# Change in volume per atom, distance to the site's neighbours and density of states near the Fermi level across a set of point defects in crystals that contain germanium

For 12 point defects in crystals that contain germanium, we calculated the change in volume per atom, distance to the site's neighbours and density of states near the Fermi level with PBEsol in the unnamed plane-wave code, and the results are listed in the table.

\begin{tabular}{lrrrrr}
\hline
crystal & crystal structure & defect & change in volume (\%) & mean distance to neighbours (Å) & DOS within 0.4 eV of the Fermi level (states/eV per atom) \\
\hline
Si3GeSn4 & R3m & B-doped, +1\% biaxial strain in the (0001) plane, cell of 32 atoms & -0.6 & 2.2478 & 0.18 \\
YCo2Ge2 & I4/mmm & Si-doped, cell of 25 atoms & -0.7 & 2.2944 & 0.67 \\
Si3GeSn2C4 & R3m & P-doped, cell of 30 atoms & 3.8 & 2.3736 & 0.16 \\
Ni6Pt2Si3Ge & Pm & Al-doped, cell of 24 atoms & 0.2 & 2.5564 & 0.38 \\
Zn3Ni3Ge2 & Pmm2 & 25\% Si & -1.3 & 2.5662 & 0.41 \\
VMo4Si2Ge & I4/mcm & Al-doped, cell of 32 atoms & 0.0 & 2.5998 & 0.61 \\
ThNi2Ge2 & I4/mmm & Pb-doped, +0.75\% biaxial strain in the (001) plane, cell of 25 atoms & 1.7 & 2.6553 & 0.60 \\
GeSn5 & Cm & Al-doped, cell of 24 atoms & -1.7 & 2.6694 & 0.17 \\
Hf2SiGeTe2 & P-4m2 & V-doped, cell of 24 atoms & 0.5 & 2.7361 & 0.29 \\
Pd4SiGe3 & P2\_1/m & 6.25\% Au & 0.9 & 2.7620 & 0.29 \\
Ti4Si5Ge3 & C2 & Sb-doped, cell of 36 atoms & 1.4 & 2.7678 & 0.35 \\
GeSn & P3m1 & Sb-doped, cell of 24 atoms & 0.7 & 2.7753 & 0.18 \\
\hline
\end{tabular}

For this set of crystals, density of states near the Fermi level and change in volume per atom appear to be unrelated. If we sort the table by density of states near the Fermi level, Si-doped YCo2Ge2 comes out on top with 0.67 states/eV per atom and P-doped Si3GeSn2C4 at the bottom with 0.16 states/eV per atom.